Calculated maximum shift of a host atom, outward shift of the neighbours and defect formation energy of point defects in crystals that contain copper

The table lists the maximum shift of a host atom, outward shift of the neighbours and defect formation energy of 7 point defects in crystals that contain copper, calculated with PET-MAD-S 1.6 in UPET.

```
crystal     crystal structure                                                                         defect  max. shift of a host atom (Å)  mean outward shift of neighbours (Å)  defect formation energy (eV)
Al3Cu2Ir                 Cmmm                                                   Ir vacancy, cell of 23 atoms                          0.133                                  -0.1                         1.873
Zr2CuOs                P4/mmm                                            Zr-on-Cu antisite, cell of 32 atoms                          0.067                                   0.1                         1.220
Cu6PtRh                 P-6m2                              Pt-on-Cu antisite (site 1 of 2), cell of 24 atoms                          0.075                                   0.0                        -0.085
CaCuP                P6_3/mmc                                                   Ca vacancy, cell of 23 atoms                          0.069                                   0.0                         3.815
Al4CuRu                P4/mmm  Al-on-Cu antisite, +0.75% biaxial strain in the (001) plane, cell of 24 atoms                          0.121                                   0.1                         0.835
AlCu3Ag3Sn                 Pm                                                   Sn vacancy, cell of 31 atoms                          0.406                                  -0.1                         1.116
Cu2ZnSnS4                 I-4                                                   Sn vacancy, cell of 31 atoms                          0.148                                   0.0                         3.509
```

At the extremes of maximum shift of a host atom stand the Sn vacancy in AlCu3Ag3Sn with 0.406 Å and the Zr-on-Cu antisite in Zr2CuOs with 0.067 Å. On the whole, the maximum shift of a host atom falls as the outward shift of the neighbours rises, though not in every case. A counterexample is the Al-on-Cu antisite in Al4CuRu, whose outward shift of the neighbours of 0.1 Å is larger than the 0.0 Å of the Ca vacancy in CaCuP, while its maximum shift of a host atom, 0.121 Å, is larger than the 0.069 Å found for the Ca vacancy in CaCuP. Among the crystals, 3 contain aluminium. Their mean maximum shift of a host atom is 0.220 Å, that of the others 0.090 Å. The defects carry no charge, and their energies assume exchange of atoms with the pure elements.